**Results for point defects in crystals that contain cadmium (gap between filled and empty levels and substitution energy)**

For this table I ran GPAW 26.7.0 with r2SCAN on 8 point defects in crystals that contain cadmium and took their gap between filled and empty levels and substitution energy from the output.

| crystal | crystal structure | defect | gap between filled and empty levels (eV) | substitution energy (eV) |
|---|---|---|---|---|
| AlCdAsSe | R3m | Hg-doped, cell of 28 atoms | 0.000 | 2.40 |
| Cd3Se2S | R3 | As-doped, cell of 24 atoms | 0.000 | 2.39 |
| ZnCd3Se4 | P-43m | In-doped, cell of 32 atoms | 0.000 | 1.05 |
| Zn2CdSe3 | P3m1 | Al-doped, cell of 24 atoms | 0.000 | 1.00 |
| CdAs2 | I4_122 | Zn-doped, cell of 24 atoms | 0.606 | 0.07 |
| Cd2HgTe3 | Pm | Zn-doped, cell of 24 atoms | 0.565 | 0.07 |
| Mg2BeCd2Te5 | R3m | S-doped, cell of 30 atoms | 1.859 | -0.97 |
| CdHgS2 | R3m | Zn-doped, cell of 28 atoms | 0.729 | -1.44 |

Where the substitution energy is higher, the gap between filled and empty levels is mostly smaller. Compare S-doped Mg2BeCd2Te5 with Zn-doped CdHgS2. The substitution energy of S-doped Mg2BeCd2Te5 is -0.97 eV, that of Zn-doped CdHgS2 -1.44 eV, but the gap between filled and empty levels of S-doped Mg2BeCd2Te5, 1.859 eV, is larger than that of Zn-doped CdHgS2, 0.729 eV.